## Computed density of states near the Fermi level and mean nearest-neighbour distance for crystals that contain indium

Listed below are 18 crystals that contain indium together with their density of states near the Fermi level and mean nearest-neighbour distance, as calculated with r2SCAN using GPAW. The mean atomic mass follows from the chemical formula, so it does not depend on the calculations.

| crystal | structure | mean atomic mass (u) | DOS within 0.2 eV of the Fermi level (states/eV per atom) | mean nearest-neighbour distance (Å) |
|---|---|---|---|---|
| In3Ag3Bi2 | Pm | 136 | 0.37 | 2.910 |
| In3Ni2Pd | Cmmm | 95 | 0.46 | 2.655 |
| InCuAu2Bi | P3m1 | 156 | 0.35 | 2.762 |
| InCuGe | half-Heusler | 84 | 0.23 | 2.682 |
| Li2LaIn | Heusler | 67 | 0.25 | 3.088 |
| LaInAg2 | Heusler | 117 | 0.37 | 3.118 |
| GaIn2Te2Se | Immm | 106 | 0.34 | 2.916 |
| Li3In | Fm-3m | 34 | 0.38 | 2.884 |
| In2SbP | P4/mmm | 96 | 0.56 | 2.900 |
| InAuO | Cmme | 109 | 0.07 | 2.142 |
| In2Cu | antifluorite | 98 | 0.32 | 2.724 |
| GaIn3 | Cmmm | 104 | 0.38 | 3.132 |
| MnInCo2 | Heusler | 72 | 1.02 | 2.598 |
| MgInNi2 | Heusler | 64 | 0.59 | 2.649 |
| MgIn3 | Cu3Au type | 92 | 0.35 | 3.238 |
| LuIn3 | Cu3Au type | 130 | 0.41 | 3.219 |
| ZrInCu2 | Heusler | 83 | 0.31 | 2.765 |
| Zr2InSi | P6_3/mmc | 81 | 0.54 | 2.745 |

The density of states near the Fermi level ranges from 0.07 states/eV per atom for InAuO to 1.02 states/eV per atom for MnInCo2. Knowing the density of states near the Fermi level of a crystal in this table gives no clear indication of its mean atomic mass.